### Computed mean nearest-neighbour distance, density and formation energy of selected crystals that contain hafnium

Below are the mean nearest-neighbour distance, density and formation energy of 9 crystals that contain hafnium. They were calculated, not measured. The method was BEEF-vdW, and the program was VASP. The mean atomic mass was taken from the formula. The calculations do not affect it.

```
crystal           mean nearest-neighbour distance (Å)  mean atomic mass (u)  density (g/cm³)  formation energy (eV/atom)
HfV3N4 (I4/mmm)                                  2.10                    48             8.33                     -1.0479
ZrHfO4 (Pc)                                      2.09                    56             7.74                     -3.5399
HfO2 (P2_1/c)                                    2.08                    70             9.92                     -3.5929
HfTiO (P2/c)                                     2.21                    81             9.54                     -1.7267
HfWN2 (P-6)                                      2.10                    98            13.84                     -0.9345
Zr2Hf2O (P4/mmm)                                 2.45                   111             9.87                     -1.0654
Hf2O (CdI2 type)                                 2.32                   124            13.27                     -1.7231
HfTa3Si2 (Fmm2)                                  2.63                   130            12.86                     -0.5955
HfAu2 (I4/mmm)                                   2.93                   191            16.69                     -0.4818
```

The mean nearest-neighbour distance ranges from 2.08 Å for HfO2 to 2.93 Å for HfAu2. The mean atomic mass and the mean nearest-neighbour distance tend to rise together. This holds for most, though not necessarily all, entries. An exception appears with HfO2 and HfV3N4. With 70 u, HfO2 has the higher mean atomic mass, while HfV3N4 has 48 u. The mean nearest-neighbour distance of HfO2, 2.08 Å, is smaller than the 2.10 Å of HfV3N4.